Change in volume per atom and distance to the site's neighbours of point defects in crystals that contain cobalt

The table summarizes the change in volume per atom and distance to the site's neighbours computed for 12 point defects in crystals that contain cobalt, using the PET-OMat-S method as implemented in UPET.

| crystal | crystal structure | defect | change in volume (%) | mean distance to neighbours (Å) |
|---|---|---|---|---|
| Ti2CoNiSi2 | Pmn2_1 | 25% Hf | 2.906 | 2.78 |
| Co3RuSi4 | R3 | 25% Al | 1.989 | 2.62 |
| ScCoSn | Fmmm | 25% Ni | 0.000 | 2.73 |
| Ba2CoWO6 | Fm-3m | Cr-doped, cell of 40 atoms | −0.856 | 2.09 |
| CoPt | P4/mmm | 25% Ir | −1.126 | 2.66 |
| ZrCo2 | cubic Laves | Fe-doped, cell of 24 atoms | 0.388 | 2.43 |
| Al6Co3AgRu2 | P-3m1 | 5.56% Cd | 1.589 | 2.84 |
| VCoSi | half-Heusler | Sn-doped, cell of 24 atoms | 2.740 | 2.46 |
| Co2NiPdGe4 | Pm | 25% Cu | 1.488 | 2.48 |
| CoMoSi | half-Heusler | Pb-doped, cell of 24 atoms | 3.466 | 2.57 |
| Co3Ni3Pt2 | Pmmm | Ru-doped, cell of 32 atoms | 0.799 | 2.61 |
| Co2B | I4/mcm | 6.25% Pd | 2.635 | 2.53 |

With 2.84 Å, the distance to the site's neighbours of Al6Co3AgRu2 with 5.56% Cd is the largest in the set. The smallest distance to the site's neighbours, 2.09 Å, is calculated for Cr-doped Ba2CoWO6. Within this table, the distance to the site's neighbours shows no systematic dependence on the change in volume per atom.